Calculations with SevenNet at the SevenNet-l3i5+D3(BJ) level furnish the mean nearest-neighbour distance and energy above the bulk of the 14 sheets that contain tellurium collected in the following table.

```
crystal              form  mean nearest-neighbour distance (Å)  energy above the bulk (J/m²)
Sb2Te2S          3 layers                               2.9031                         0.470
MnBi2Te4     single layer                               2.9492                         0.454
ScInTe3          3 layers                               2.8884                         0.444
Bi2Te2S          2 layers                               2.9732                         0.442
Sb4Te3Se3    single layer                               2.9080                         0.428
BiSb5Te7Se2      2 layers                               2.9678                         0.421
MnBi2Te2Se2      2 layers                               2.9008                         0.416
Bi2Te2Se     single layer                               3.0537                         0.412
BiSb3Te2Se4  single layer                               2.8523                         0.410
Sb4Te4SeS    single layer                               2.8228                         0.392
MoTe4Br      single layer                               2.7778                         0.387
InTe             2 layers                               2.8306                         0.284
In2TeSe          2 layers                               2.7613                         0.262
GaTeCl           3 layers                               2.3552                         0.232
```

Of the crystals in the table, Sb2Te2S has the highest energy above the bulk, at 0.470 J/m², and GaTeCl the lowest, at 0.232 J/m². In most cases, the crystal with the higher energy above the bulk of a given pair is also the one with the larger mean nearest-neighbour distance. The tendency does not hold for Sb2Te2S and Bi2Te2Se. Although the energy above the bulk of Sb2Te2S is higher (0.470 J/m² as against 0.412 J/m²), its mean nearest-neighbour distance of 2.9031 Å is smaller than the 3.0537 Å of Bi2Te2Se. If one separates the 3 crystals that contain indium from the others, the mean energy above the bulk is 0.330 J/m² in the first group and 0.406 J/m² in the second.